**Minimum direct gap, effective hole mass and effective electron mass for a set of crystals that contain carbon**

This table contains 9 crystals that contain carbon. Their minimum direct gap, effective hole mass and effective electron mass were computed with PBEsol in VASP 6.6.1.

| crystal | structure | minimum direct gap (eV) | hole mass (mₑ) | electron mass (mₑ) |
|---|---|---|---|---|
| Ti3SiC4 | P-43m | 0.65 | 1.24 | 0.764 |
| SiGe2CN4O2 | P1 | 3.88 | 1.58 | 0.578 |
| Na2Zn2CS | P4mm | 0.98 | 0.86 | 0.157 |
| GeSnCO | R3m | 1.56 | 0.54 | 0.247 |
| Cs2PdC2 | P-3m1 | 1.69 | 0.58 | 0.442 |
| NiCO3 | R-3c | 1.51 | 1.94 | 2.500 |
| Si5SnC6 | Cm | 1.16 | 0.53 | 0.299 |
| ScInC3N6 | R3c | 2.70 | 1.18 | 1.014 |
| Si4PbC5 | Cm | 1.04 | 0.61 | 0.305 |

A larger effective electron mass is in general accompanied by a larger effective hole mass. One departure is seen for Cs2PdC2, whose effective electron mass of 0.442 mₑ is larger than the 0.157 mₑ of Na2Zn2CS, while its effective hole mass of 0.58 mₑ is smaller than the 0.86 mₑ of Na2Zn2CS. A similar exception is presented by ScInC3N6 in comparison with SiGe2CN4O2. Although a larger effective electron mass is computed for ScInC3N6 (1.014 mₑ, against 0.578 mₑ for SiGe2CN4O2), an effective hole mass of 1.18 mₑ is obtained, which is smaller than the value of 1.58 mₑ for SiGe2CN4O2. Among the crystals listed, NiCO3 has the largest effective electron mass, at 2.500 mₑ, and Na2Zn2CS the smallest, at 0.157 mₑ.